Listed below are 12 single layers with their ionisation energy and minimum direct gap. All values were calculated with PBE0@PBE in GPAW 26.7.0. Structural relaxation had been carried out beforehand with rev-vdW-DF2.

| crystal | ionisation energy (eV) | minimum direct gap (eV) |
|---|---|---|
| ZrSnF6 | 8.127 | 7.1 |
| AlTlBr4 | 7.318 | 4.8 |
| WO2 | 7.132 | 3.3 |
| AlPN2 | 6.894 | 4.1 |
| ZrSeS | 6.662 | 3.0 |
| GeI2 | 6.643 | 4.0 |
| SnPS3 | 6.492 | 3.3 |
| WS2 | 6.277 | 3.1 |
| SiC | 5.850 | 4.1 |
| InI | 5.622 | 3.6 |
| Si3H | 5.298 | 2.8 |
| GeSnSeS | 5.295 | 2.3 |

- Of all crystals listed, ZrSnF6 has the largest minimum direct gap, at 7.1 eV, and GeSnSeS the smallest, at 2.3 eV.
- Where the ionisation energy is higher, the minimum direct gap is mostly larger too.
- Against this tendency, WO2 has a higher ionisation energy than SiC (7.132 eV against 5.850 eV) and still a smaller minimum direct gap (3.3 eV against 4.1 eV).
- The mean minimum direct gap is 2.9 eV among the 4 crystals that contain sulfur and 4.2 eV among the others.